## The density of states near the Fermi level and change in volume per atom of point defects in crystals that contain carbon

Each row of the table is one of 15 point defects in crystals that contain carbon. The density of states near the Fermi level and change in volume per atom are given for each. The calculations used PBE and were run in VASP.

\begin{tabular}{lrrrr}
\hline
crystal & crystal structure & defect & DOS within 0.4 eV of the Fermi level (states/eV per atom) & change in volume (\%) \\
\hline
Zr2HfCN2 & Imm2 & 25\% Cl & 0.291 & 9.071 \\
TiNb2CN2 & P-3m1 & Pb-doped, cell of 24 atoms & 0.406 & 5.919 \\
Si6SnC & R3m & Sb-doped, cell of 32 atoms & 0.127 & 5.146 \\
Nb2WCN2 & P3m1 & Se-doped, cell of 24 atoms & 0.198 & 4.886 \\
ZrHfCN & P4/mmm & Bi-doped, cell of 32 atoms & 0.220 & 2.560 \\
HfC & I4/mmm & P-doped, −0.8\% biaxial strain in the (001) plane, cell of 32 atoms & 0.152 & 1.274 \\
Si3C & P3m1 & B-doped, cell of 36 atoms & 0.154 & 0.889 \\
TiTaNb2C4 & P2/m & 12.5\% Hf & 0.326 & 0.703 \\
ScHfCN & R3m & 25\% O & 0.118 & -0.086 \\
Nb3AlC2 & P6\_3/mmc & 25\% Ga & 0.310 & -0.109 \\
TiTaNb2C2 & P3m1 & 16.7\% W & 0.534 & -0.256 \\
TaC & rock salt & W-doped, cell of 32 atoms & 0.316 & -0.453 \\
TaSi3C4 & P3m1 & 12.5\% N & 0.195 & -1.076 \\
Ta4NbC5 & R-3m & 25\% W & 0.360 & -1.345 \\
ScVC2 & R-3m & 14.3\% Ti & 0.277 & -1.391 \\
\hline
\end{tabular}

Start with the extremes. TiTaNb2C2 with 16.7% W has the highest density of states near the Fermi level in the table, at 0.534 states/eV per atom. ScHfCN with 25% O has the lowest, at 0.118 states/eV per atom. Now compare change in volume per atom and density of states near the Fermi level. In this table there is no clear relation between them.